# Calculated volume per atom and lattice parameter c for crystals of space group P4/nmm that contain copper

The table lists volume per atom and lattice parameter c for 7 crystals of space group P4/nmm that contain copper, calculated with HSE06 in the unnamed code.

```
crystal,volume per atom (Å³),c (Å)
InCu2,16.01,6.54
ZrCuGe2,16.47,9.18
TiCu,14.25,5.90
Cu2Sn,16.05,6.33
AlCu2,13.69,6.24
Cu2Ag,14.56,6.63
SrCuSeF,18.42,8.90
```

The largest lattice parameter c in the table belongs to ZrCuGe2 (9.18 Å), the smallest to TiCu (5.90 Å). Crystals with a larger lattice parameter c tend to have a larger volume per atom as well, though not in every case. A departure from this pattern is seen for Cu2Ag and Cu2Sn. Their lattice parameters c are 6.63 Å and 6.33 Å, so Cu2Ag has the larger lattice parameter c, but the volumes per atom are 14.56 Å³ and 16.05 Å³, so the volume per atom of Cu2Ag is smaller.